## Calculated maximum atomic spin moment and maximum gap near the Fermi level for point defects in crystals that contain nitrogen

For 17 point defects in crystals that contain nitrogen, the table gives the maximum atomic spin moment and maximum gap near the Fermi level as calculated with PBEsol in Quantum ESPRESSO.

```
crystal,crystal structure,defect,max. spin moment of an atom (μB),max. gap near the Fermi level (eV)
ScAl3N4,Pm,6.25% Si,0.20,1.61
Sc2Al3GaN6,Cm,"N vacancy (next to 1 Al, 1 Ga and 2 Sc), cell of 35 atoms",0.07,1.35
Sc3GaN4,P-43m,"Sc vacancy, cell of 31 atoms",0.44,1.32
AlB3N4,Amm2,"N vacancy (next to 4 B), cell of 47 atoms",0.10,1.95
Si2CN4,Aea2,"Si vacancy, cell of 27 atoms",0.32,3.73
Sc3In2N5,R-3m,"Sc vacancy (site 2 of 2), cell of 29 atoms",0.22,1.75
BaCSNCl,P2_1/m,"N-on-C antisite, cell of 30 atoms",0.16,1.14
ScAlGa2N4,Pm,"Pb-doped, cell of 32 atoms",0.18,1.52
SiGeN2O,Cc,16.7% Ga,0.11,3.52
ZnN2O6,Pa-3,"Ga-doped, cell of 36 atoms",0.05,3.23
AlGa2N3,I-4m2,"Al vacancy, cell of 29 atoms",0.43,1.81
SrSiN2,P2_1/c,"N vacancy (3-fold site), cell of 31 atoms",0.03,2.04
Si3Ge2SnN8,C2,"In-doped, cell of 28 atoms",0.16,1.88
Al2Ga3InN6,P3m1,"N vacancy (site 1 of 6), cell of 35 atoms",0.05,1.82
Al5GaN6,P31m,"N interstitial, cell of 37 atoms",0.29,1.73
GaAlN2,C222,"Al vacancy, −1.5% biaxial strain in the (110) plane, cell of 31 atoms",0.44,2.08
ScAlN2,P3m1,"Si-doped, cell of 36 atoms",0.21,1.04
```

In this table, the maximum atomic spin moment and the maximum gap near the Fermi level show no clear relation.